# Crystals of space group I4/m that contain oxygen: density, lattice parameter a and formation energy

The table below lists the density, lattice parameter a and formation energy of 14 crystals of space group I4/m that contain oxygen, calculated with PBEsol in CP2K 2026.2. The mean atomic mass in the table is not a calculated result but follows directly from the chemical formula.

| crystal | density (g/cm³) | mean atomic mass (u) | a (Å) | formation energy (eV/atom) |
|---|---|---|---|---|
| Ca2TiRuO6 | 4.785 | 32.51 | 5.3770 | -2.56 |
| Sr2ZrTiO6 | 5.299 | 41.03 | 5.6339 | -3.31 |
| Mg2ZrHfO6 | 5.583 | 41.43 | 5.5549 | -2.91 |
| Sr2TiSnO6 | 5.674 | 43.78 | 5.6251 | -2.73 |
| Sr2ZrRuO6 | 5.910 | 46.35 | 5.6676 | -2.65 |
| Sr4CaO5 | 4.714 | 47.06 | 8.0557 | -2.83 |
| Sr2ZrSnO6 | 5.812 | 48.12 | 5.7532 | -2.81 |
| Sr2NbSnO6 | 5.679 | 48.29 | 5.7828 | -2.53 |
| Sr2CaWO6 | 5.964 | 49.52 | 5.7489 | -2.93 |
| Sr2TiIrO6 | 7.072 | 51.13 | 5.5363 | -2.54 |
| Sr2TiPtO6 | 7.051 | 51.42 | 5.5327 | -2.45 |
| Sr2TiPbO6 | 6.530 | 52.63 | 5.6879 | -2.48 |
| Sr2ZrHfO6 | 6.550 | 54.09 | 5.7476 | -3.46 |
| NbSnPb2O6 | 8.302 | 72.20 | 5.8251 | -1.71 |

Of all crystals listed, NbSnPb2O6 shows the highest density (8.302 g/cm³). At the other end of the range stands Sr4CaO5, with 4.714 g/cm³. Crystals with a higher density tend to have a higher mean atomic mass as well, although the relation is not strict.

A counterexample is provided by Mg2ZrHfO6 and Sr4CaO5. The former has the higher density, 5.583 g/cm³ as opposed to 4.714 g/cm³, but the lower mean atomic mass, 41.43 u as opposed to 47.06 u. The lower density of Sr4CaO5, despite its heavier atoms, is explained by the space they occupy. The volume per atom is 16.6 Å³, compared with 12.3 Å³ for Mg2ZrHfO6, and this more than offsets the difference in mass. The comparison between Sr2ZrRuO6 and Sr2NbSnO6 yields an additional exception, since Sr2ZrRuO6 combines the higher density (5.910 g/cm³ versus 5.679 g/cm³) with a mean atomic mass that is lower than that of Sr2NbSnO6 (46.35 u versus 48.29 u). Sr2NbSnO6 has the heavier atoms, yet it is less dense than Sr2ZrRuO6. Its atoms take up more room (14.1 Å³ against 13.0 Å³ per atom), and that accounts for the difference in density. Averaged over the 3 crystals that contain calcium, the density is 5.154 g/cm³. The average for the other crystals is 6.315 g/cm³.